**Crystals of space group P-4m2 that contain nickel compared by shear modulus, lattice parameter a, formation energy and bulk modulus**

The table below lists the shear modulus, lattice parameter a, formation energy and bulk modulus of 11 crystals of space group P-4m2 that contain nickel. I calculate all values with PET-OMat-S in UPET.

| crystal | shear modulus (GPa) | a (Å) | formation energy (eV/atom) | bulk modulus (GPa) |
|---|---|---|---|---|
| LiLa2NiSb4 | 29.15 | 4.43 | -0.83 | 61 |
| NiCuAg4Sn2 | 17.49 | 4.28 | 0.00 | 86 |
| Zr2NiPtGe2 | 69.14 | 4.27 | -0.88 | 140 |
| Zr4Hf2Ni3Pt3Ge6 | 66.68 | 4.26 | -0.86 | 134 |
| Cd2Co3Ni3N2 | 75.34 | 3.86 | -0.03 | 182 |
| V3Ga2Ni3N2 | 74.32 | 3.85 | -0.43 | 189 |
| Cd2Co3Ni3C2 | 72.44 | 3.84 | 0.05 | 192 |
| Li2Co3Ni3C2 | 80.74 | 3.72 | -0.03 | 170 |
| MnFeCo3Ni3 | 81.46 | 3.57 | -0.04 | 168 |
| MnFe3CoNi3 | 83.68 | 3.57 | 0.02 | 98 |
| Co3Ni3Cu2 | 76.24 | 3.54 | 0.10 | 185 |

The shear modulus and the lattice parameter a mostly run against each other. A higher shear modulus usually comes with a smaller lattice parameter a. Against this tendency, Cd2Co3Ni3N2 has a higher shear modulus than Cd2Co3Ni3C2 (75.34 GPa against 72.44 GPa) and yet a larger lattice parameter a (3.86 Å against 3.84 Å). LiLa2NiSb4 has the largest lattice parameter a in the table, 4.43 Å, and Co3Ni3Cu2 the smallest, 3.54 Å.